The table lists band gap and electron affinity for 18 films with (001) faces that contain oxygen, calculated with PBEsol in VASP 6.6.1.

\begin{tabular}{lrrrr}
\hline
crystal & crystal structure & film & band gap (eV) & electron affinity (eV) \\
\hline
SnSO(001) & P2\_13 & 5.7 Å & 0.554 & 5.5 \\
MgTiO3(001) & C2/m & 6.4 Å & 3.079 & 3.7 \\
GeO2(001) & P4\_12\_12 & 5.4 Å & 2.198 & 5.9 \\
SiO2(001) & P4\_12\_12 & 8.7 Å & 3.617 & 4.5 \\
TiO2(001) & Pbcn & 7.3 Å & 2.161 & 4.5 \\
SrWO4(001) & I4\_1/a & 5.9 Å & 4.534 & 2.5 \\
NbGaO4(001) & P2/c & 9.9 Å & 2.567 & 4.4 \\
Y2HfO5(001) & Cmcm & 16.1 Å & 3.154 & 1.2 \\
TaAlO4(001) & P2/c & 7.3 Å & 2.963 & 3.7 \\
LaScO3(001) & Pnma & 5.6 Å & 3.458 & 2.1 \\
ZnWO4(001) & – & 7 Å, O at the surface & 2.163 & 5.5 \\
Zn2Te3O8(001) & C2/c & 11.5 Å & 3.259 & 2.6 \\
Sc2SnO5(001) & Cmcm & 10.4 Å & 3.332 & 2.1 \\
LiNbO3(001) & C2/c & 4.9 Å & 2.911 & 3.4 \\
HfO2(001) & – & 8 Å, Hf at the surface & 3.207 & 2.0 \\
SrZrO3(001) & Pnma & 8.6 Å & 3.549 & 2.3 \\
AgIO4(001) & I4\_1/a & 5.8 Å & 0.195 & 6.8 \\
La2O3(001) & P-3m1 & 12.1 Å & 4.004 & 1.6 \\
\hline
\end{tabular}

AgIO4(001) has the largest electron affinity in the table, 6.8 eV, and Y2HfO5(001) the smallest, 1.2 eV. The band gap and the electron affinity tend to move in opposite directions across the table. SiO2(001) and Y2HfO5(001) go against this: SiO2(001) has the larger band gap (3.617 eV against 3.154 eV), yet its electron affinity is larger, 4.5 eV against 1.2 eV.